Crystals that contain lithium: minimum optical phonon frequency, band gap and transverse speed of sound

Each of the 10 crystals that contain lithium below appears with its minimum optical phonon frequency, band gap and transverse speed of sound. The values come from calculations with PBEsol in SIESTA.

| crystal | min. optical phonon at Γ (cm⁻¹) | band gap (eV) | transverse speed of sound (km/s) |
|---|---|---|---|
| LiAlO2 (R-3m) | 276 | 6.165 | 5.73 |
| LiYO2 (I4_1/amd) | 122 | 4.417 | 3.55 |
| NaLi3H4 (Pmmm) | 194 | 3.135 | 5.78 |
| Li4IN (R-3m) | 109 | 1.708 | 2.86 |
| LiInTe2 (I-42d) | 39 | 1.443 | 1.48 |
| LiCuPt (Imma) | 34 | 0.000 | 2.42 |
| Li4NiHg2Sn (R3m) | 52 | 0.000 | 1.86 |
| Li2AlPd (F-43m) | 206 | 0.000 | 2.74 |
| LiCuSi (P-62m) | 128 | 0.000 | 3.02 |
| LiAgO (P4/mmm) | 47 | 0.000 | 2.49 |

NaLi3H4 has the highest transverse speed of sound in the table, 5.78 km/s, and LiInTe2 the lowest, 1.48 km/s. A higher minimum optical phonon frequency usually goes with a higher transverse speed of sound, although the trend is not strict. Li2AlPd and LiYO2 run against this trend: Li2AlPd has the higher minimum optical phonon frequency (206 cm⁻¹ against 122 cm⁻¹), yet its transverse speed of sound is lower, 2.74 km/s against 3.55 km/s.